Listed below are the densities of states near the Fermi level of 9 crystals of space group Fmmm, as calculated with PBEsol using VASP 6.6.1. All calculations were performed on structures previously relaxed with PBE. Mean atomic masses were obtained from the chemical formulas rather than from the calculations.

| crystal | DOS within 0.2 eV of the Fermi level (states/eV per atom) | mean atomic mass (u) |
|---|---|---|
| TaW6 | 0.39 | 183.4 |
| TaW4 | 0.40 | 183.3 |
| TaW2 | 0.46 | 182.9 |
| W5Mo2 | 0.49 | 158.7 |
| TaMo4 | 0.54 | 113.0 |
| ReWB | 0.55 | 127.0 |
| Fe2Co | 0.69 | 56.9 |
| TiMo2 | 1.06 | 79.9 |
| TaNb4 | 1.48 | 110.5 |

In general, a higher mean atomic mass is accompanied by a lower density of states near the Fermi level. Counter to this tendency, the density of states near the Fermi level of TaNb4 (1.48 states/eV per atom) is higher than that of Fe2Co (0.69 states/eV per atom), even though the mean atomic mass of TaNb4 is higher (110.5 u vs 56.9 u). The mean density of states near the Fermi level amounts to 0.46 states/eV per atom for the 5 crystals that contain tungsten and to 0.94 states/eV per atom for all other crystals in the table. The highest density of states near the Fermi level in the table is found for TaNb4, at 1.48 states/eV per atom, and the lowest for TaW6, at 0.39 states/eV per atom.